Calculated maximum shift of a host atom, gap between filled and empty levels and defect formation energy of point defects in crystals that contain sulfur

We calculated the maximum shift of a host atom, gap between filled and empty levels and defect formation energy of 7 point defects in crystals that contain sulfur. The method was r2SCAN+D3(BJ), and the program was the unnamed code. The results are in the table.

| crystal | crystal structure | defect | max. shift of a host atom (Å) | gap between filled and empty levels (eV) | defect formation energy (eV) |
|---|---|---|---|---|---|
| Hf2PtS6 | P-3m1 | Hf-on-Pt antisite, cell of 36 atoms | 0.17 | 1.06 | -3.176 |
| Mo4Te3Se4S | P3m1 | S vacancy, cell of 47 atoms | 0.10 | 0.00 | 3.739 |
| WMo2S6 | – | S vacancy, sheet, cell of 35 atoms | 0.09 | 1.19 | 3.172 |
| Ga8Se5S3 | P3m1 | Ga interstitial, cell of 49 atoms | 0.29 | 0.00 | 2.177 |
| MoSeS | Cm | Mo vacancy (next to 2 S and 4 Se), cell of 23 atoms | 0.49 | 0.20 | 5.583 |
| W2Mo3Se7S3 | Cm | S-on-Mo antisite (next to 6 Se), cell of 30 atoms | 0.15 | 0.18 | 5.181 |
| SnSeS | P-3m1 | Sn interstitial, cell of 25 atoms | 0.25 | 0.00 | 0.874 |

Knowing the defect formation energy did not help to predict the gap between filled and empty levels here. The two were not clearly related. The 4 crystals that contain molybdenum had a mean defect formation energy of 4.419 eV. The others averaged -0.042 eV. The defect formation energy was highest for the Mo vacancy in MoSeS (5.583 eV) and lowest for the Hf-on-Pt antisite in Hf2PtS6 (-3.176 eV). The defect energies were for neutral defects, with atoms exchanged with the pure elements.